The following table presents the transverse speed of sound, Young's modulus and lattice parameter a of 6 crystals of space group P2_13 that contain silicon, as calculated with PET-MAD-S 1.6 using UPET. The column for mean atomic mass is derived from the composition of each crystal rather than from the calculations.

| crystal | transverse speed of sound (km/s) | mean atomic mass (u) | Young's modulus (GPa) | a (Å) |
|---|---|---|---|---|
| IrSi | 2.4 | 110.2 | 209 | 4.7428 |
| PdSi | 1.6 | 67.3 | 60 | 4.8375 |
| RuSi | 2.9 | 64.6 | 183 | 4.7168 |
| CoSi | 4.2 | 43.5 | 303 | 4.3780 |
| NiSi | 1.6 | 43.4 | 51 | 4.4706 |
| FeSi | 4.5 | 42.0 | 333 | 4.4086 |

The highest Young's modulus in the table belongs to FeSi, with 333 GPa. The lowest Young's modulus is that of NiSi, with 51 GPa. The transverse speed of sound and the Young's modulus vary largely in the same direction: a higher transverse speed of sound usually coincides with a higher Young's modulus. One deviation concerns RuSi and IrSi. The transverse speed of sound is higher for RuSi, at 2.9 km/s against 2.4 km/s, but the Young's modulus of RuSi, 183 GPa, is lower than that of IrSi, 209 GPa.